# Results for crystals of space group R-3m: isotopically pure lattice thermal conductivity at 300 K, band gap, linear thermal expansion coefficient at 300 K and elastic constant C44

The table lists isotopically pure lattice thermal conductivity at 300 K, band gap, linear thermal expansion coefficient at 300 K and elastic constant C44 for 7 crystals of space group R-3m. All values were calculated with PBEsol in VASP.

| crystal | lattice thermal conductivity at 300 K, single isotopes (W/(m K)) | band gap (eV) | linear thermal expansion at 300 K (×10⁻⁶/K) | C44 (GPa) |
|---|---|---|---|---|
| Mg2PI | 1.7 | 0.82 | 21.42 | 16 |
| K4ZnP2 | 1.3 | 0.99 | 25.93 | 5 |
| Ba2PCl | 1.9 | 1.04 | 19.83 | 19 |
| K4BeP2 | 1.3 | 1.16 | 25.52 | 5 |
| YTlS2 | 2.2 | 1.35 | 16.98 | 31 |
| RbLaS2 | 3.1 | 2.51 | 14.78 | 22 |
| CaMgO2 | 15.6 | 4.32 | 12.08 | 90 |

The isotopically pure lattice thermal conductivity at 300 K and the elastic constant C44 tend to increase together in this table. Compare RbLaS2 with YTlS2. The isotopically pure lattice thermal conductivity at 300 K is 3.1 W/(m K) for RbLaS2 and 2.2 W/(m K) for YTlS2. The elastic constant C44 is 22 GPa for RbLaS2 and 31 GPa for YTlS2, so RbLaS2 has the lower elastic constant C44 despite its higher isotopically pure lattice thermal conductivity at 300 K.